# Young's modulus and longitudinal speed of sound of crystals that contain indium

Listed are 15 crystals that contain indium with their Young's modulus and longitudinal speed of sound, as calculated with SevenNet-l3i5+D3(BJ) in SevenNet.

| crystal | structure | Young's modulus (GPa) | longitudinal speed of sound (km/s) |
|---|---|---|---|
| ScGa2InO6 | P-3m1 | 198 | 6.973 |
| In2SiGeO7 | Cm | 134 | 6.108 |
| InBN2 | P-4m2 | 255 | 7.304 |
| GaIn4P5 | I-4 | 89 | 4.825 |
| ScIn3O6 | R32 | 164 | 6.207 |
| YSc2In3N6 | C2/m | 229 | 6.691 |
| Na2InH4O4F | P4/nmm | 32 | 4.121 |
| ScInN2 | Imma | 245 | 6.958 |
| Al3InSbAs3 | Cm | 65 | 4.658 |
| ScIn3O6 | R-3 | 167 | 6.215 |
| Ga2InP3 | P6_3mc | 86 | 5.066 |
| Zn2AlIn3O8 | R-3m | 168 | 6.279 |
| GaIn5Sb6 | Cm | 33 | 3.169 |
| AlInCu2O4 | P-3m1 | 132 | 6.088 |
| In4GeO8 | C2/m | 100 | 4.460 |

Crystals with a higher longitudinal speed of sound generally have a higher Young's modulus. Ga2InP3 departs from this: its longitudinal speed of sound is higher than that of In4GeO8 (5.066 km/s against 4.460 km/s), yet its Young's modulus is lower (86 GPa against 100 GPa). The longitudinal speed of sound ranges from 3.169 km/s for GaIn5Sb6 to 7.304 km/s for InBN2. Averaged over the 3 crystals that contain nitrogen, the longitudinal speed of sound is 6.984 km/s, compared with 5.347 km/s for the rest.